## Band gap, effective hole mass and effective electron mass of crystals of four elements

We calculated band gap, effective hole mass and effective electron mass for 8 crystals of four elements with PBE+D3, using CP2K, and put the results in the table below. The atomic positions and cells were relaxed with PBE first. Just to be clear, the mean atomic mass comes from the formula, not from the calculations.

| crystal | structure | band gap (eV) | hole mass (mₑ) | mean atomic mass (u) | electron mass (mₑ) |
|---|---|---|---|---|---|
| Zn2Cd2Te3Se | Fmm2 | 0.608 | 0.15 | 102.17 | 0.061 |
| Mg2Zn5Te6S | R3m | 0.670 | 0.28 | 83.80 | 0.149 |
| AlGa2SbAs2 | Cm | 0.315 | 0.07 | 73.01 | 0.029 |
| Al3GaIn2As6 | Cm | 0.498 | 0.11 | 69.15 | 0.043 |
| AlGaIn2S6 | Cm | 1.058 | 1.05 | 51.87 | 0.166 |
| AlGa3In2N6 | P3m1 | 0.498 | 0.40 | 45.82 | 0.104 |
| Mg2ZnCdO4 | I4/mmm | 0.478 | 0.71 | 36.30 | 0.215 |
| Al4GaBN6 | Cm | 3.454 | 0.79 | 22.71 | 0.345 |

There's a general trend here: the larger the effective hole mass, the larger the effective electron mass, more or less. It doesn't hold for AlGaIn2S6 compared with Mg2ZnCdO4. Its effective hole mass is larger (1.05 mₑ against 0.71 mₑ), yet its effective electron mass, at 0.166 mₑ, is smaller than that of Mg2ZnCdO4, at 0.215 mₑ.